The table lists the band gap, ionisation energy and electron affinity of 6 films that contain silicon, which we calculate with AM05 in SIESTA. We relax the crystal structures with PBE before these calculations.

```
crystal         crystal structure              film  band gap (eV)  ionisation energy (eV)  electron affinity (eV)
Si2GeSn(11-20)               P3m1   6.1 Å, H-capped           1.89                     4.9                   3.026
SiC(10-10)                 P6_3mc   8.1 Å, H-capped           2.67                     4.9                   2.272
TiSi3C4(11-20)               P3m1             7.8 Å           0.73                     4.5                   3.721
Si2Ge(001)                   C2/c  12.9 Å, H-capped           0.72                     4.3                   3.588
SiO2(110)                     I-4             6.3 Å           3.54                     8.2                   4.625
ZnSiO3(100)                  C2/m             5.9 Å           3.18                     7.2                   4.059
```

The band gap is largest for SiO2(110), at 3.54 eV, and smallest for Si2Ge(001), at 0.72 eV. In most cases, a higher ionisation energy goes with a larger band gap.